The table below lists the maximum shift of a host atom and defect formation energy of 14 tantalum vacancies, as they were calculated with PET-MAD-S 1.6 in UPET.

<table>
<tr><th>crystal</th><th>crystal structure</th><th>defect</th><th>max. shift of a host atom (Å)</th><th>defect formation energy (eV)</th></tr>
<tr><td>ZrTa2C3</td><td>P-3m1</td><td>Ta vacancy, cell of 23 atoms</td><td>0.131</td><td>5.8</td></tr>
<tr><td>TiTa3C4</td><td>Cmmm</td><td>Ta vacancy (site 1 of 2), cell of 31 atoms</td><td>0.130</td><td>5.0</td></tr>
<tr><td>TaSi4C5</td><td>P3m1</td><td>Ta vacancy, cell of 39 atoms</td><td>0.146</td><td>4.1</td></tr>
<tr><td>Ta3NbC4</td><td>I4/mmm</td><td>Ta vacancy (site 2 of 2), cell of 31 atoms</td><td>0.097</td><td>4.0</td></tr>
<tr><td>TaSiC2</td><td>R3m</td><td>Ta vacancy, cell of 27 atoms</td><td>0.145</td><td>3.8</td></tr>
<tr><td>TaC</td><td>rock salt</td><td>Ta vacancy, cell of 31 atoms</td><td>0.062</td><td>3.8</td></tr>
<tr><td>Ta5NbN6</td><td>P-6</td><td>Ta vacancy (site 3 of 4), cell of 35 atoms</td><td>0.121</td><td>3.5</td></tr>
<tr><td>Ta8W</td><td>I4/mmm</td><td>Ta vacancy (14-fold site), cell of 26 atoms</td><td>0.121</td><td>3.3</td></tr>
<tr><td>ZrTa3Si2</td><td>Pmc2_1</td><td>Ta vacancy (next to 4 Si, 7 Ta and 4 Zr), cell of 23 atoms</td><td>0.099</td><td>3.1</td></tr>
<tr><td>TaNbN</td><td>P31m</td><td>Ta vacancy, cell of 26 atoms</td><td>0.133</td><td>2.7</td></tr>
<tr><td>YScTa2Ga4As4</td><td>C222</td><td>Ta vacancy, cell of 23 atoms</td><td>0.300</td><td>2.1</td></tr>
<tr><td>Ta5As4</td><td>I4/m</td><td>Ta vacancy (12-fold site), cell of 26 atoms</td><td>0.051</td><td>1.1</td></tr>
<tr><td>Ta3WN4</td><td>P-6m2</td><td>Ta vacancy (site 1 of 2), cell of 31 atoms</td><td>0.132</td><td>0.7</td></tr>
<tr><td>TaTeF2</td><td>P4/mmm</td><td>Ta vacancy, cell of 31 atoms</td><td>0.940</td><td>-1.4</td></tr>
</table>

Among the crystals of the table, the Ta vacancy in ZrTa2C3 had the highest defect formation energy, at 5.8 eV, and the Ta vacancy in TaTeF2 the lowest, at -1.4 eV. Between the maximum shift of a host atom and the defect formation energy, no clear relation could be made out for these crystals. Averaged over the 6 crystals that contain carbon, the defect formation energy came to 4.4 eV, against 1.9 eV for the remaining crystals. The defects were neutral, and their energies referred to atoms exchanged with the pure elements.